Crystals that contain yttrium: calculated formation energy, band gap and effective electron mass

The formation energy, band gap and effective electron mass of 13 crystals that contain yttrium were calculated with PBE, using Quantum ESPRESSO, and are collected in the table. The column for mean atomic mass is derived from the formula and does not depend on the calculations.

```
crystal     structure  formation energy (eV/atom)  mean atomic mass (u)  band gap (eV)  electron mass (mₑ)
YGa4InN6           Cm                       -0.52                  47.2            1.4                0.16
YScIn2N4         Fmmm                       -0.71                  52.4            1.2                0.19
YAlN2           P-4m2                       -1.19                  36.0            0.8                0.27
Y2ScInN4         Pmmm                       -1.21                  49.2            0.6                0.20
YSc2AlN4         P2/m                       -1.51                  32.7            0.3                0.22
Y2Se2S          P-6m2                       -1.73                  73.6            0.9                0.84
YMg2PO6            Cc                       -2.53                  26.4            3.7                0.45
YGaO3            R-3c                       -2.63                  41.3            3.8                0.50
YHF2           P4/mmm                       -2.85                  32.0            4.1                1.91
BaCaYTaO6       F-43m                       -3.07                  54.3            3.4                0.61
La3YO6            R-3                       -3.45                  60.2            3.9                0.64
LaLuY2O6           Cm                       -3.48                  58.8            3.6                1.26
LaY3Zr4O14       R-3m                       -3.49                  45.2            3.2                0.76
```

Among the entries, the largest effective electron mass belongs to YHF2, at 1.91 mₑ, and the smallest to YGa4InN6, at 0.16 mₑ. For the majority of entries, a higher formation energy is accompanied by a smaller effective electron mass. Y2Se2S and BaCaYTaO6 depart from this tendency. Y2Se2S has the higher formation energy (-1.73 eV/atom against -3.07 eV/atom), yet its effective electron mass (0.84 mₑ) is larger than that of BaCaYTaO6 (0.61 mₑ). The 5 crystals that contain nitrogen have a mean effective electron mass of 0.21 mₑ, the others one of 0.87 mₑ.